10 gallium vacancies in crystals that contain phosphorus are listed below with their outward shift of the neighbours and maximum shift of a host atom. All values were calculated with PBEsol in VASP.

| crystal | crystal structure | defect | mean outward shift of neighbours (Å) | max. shift of a host atom (Å) |
|---|---|---|---|---|
| AlGaPN | Pmm2 | Ga vacancy, cell of 31 atoms | -0.095 | 0.6 |
| AlGa4P5 | R3m | Ga vacancy (site 1 of 4), cell of 39 atoms | -0.136 | 0.2 |
| GaIn3As3P | R3m | Ga vacancy, cell of 31 atoms | -0.183 | 0.8 |
| GaInBP3 | P3m1 | Ga vacancy, cell of 23 atoms | -0.241 | 0.4 |
| Al3Ga3AsP5 | P3m1 | Ga vacancy (site 3 of 3), cell of 35 atoms | -0.246 | 0.5 |
| Ga2InSbP2 | I-4m2 | Ga vacancy, cell of 29 atoms | -0.298 | 0.5 |
| Al3Ga2AsP4 | R3m | Ga vacancy (next to 3 As and 1 P), cell of 29 atoms | -0.304 | 0.4 |
| Ga3Sb2P | P3m1 | Ga vacancy (next to 4 Sb), cell of 23 atoms | -0.384 | 0.4 |
| GaIn3Sb3P | Amm2 | Ga vacancy, cell of 31 atoms | -0.414 | 0.5 |
| Ga5InAs5P | P3m1 | Ga vacancy (site 5 of 5), cell of 35 atoms | -0.561 | 2.1 |

No trend links the maximum shift of a host atom to the outward shift of the neighbours among the listed crystals. The Ga vacancy in Ga5InAs5P sits at the bottom in outward shift of the neighbours with -0.561 Å. The Ga vacancy in AlGaPN sits at the top with -0.095 Å.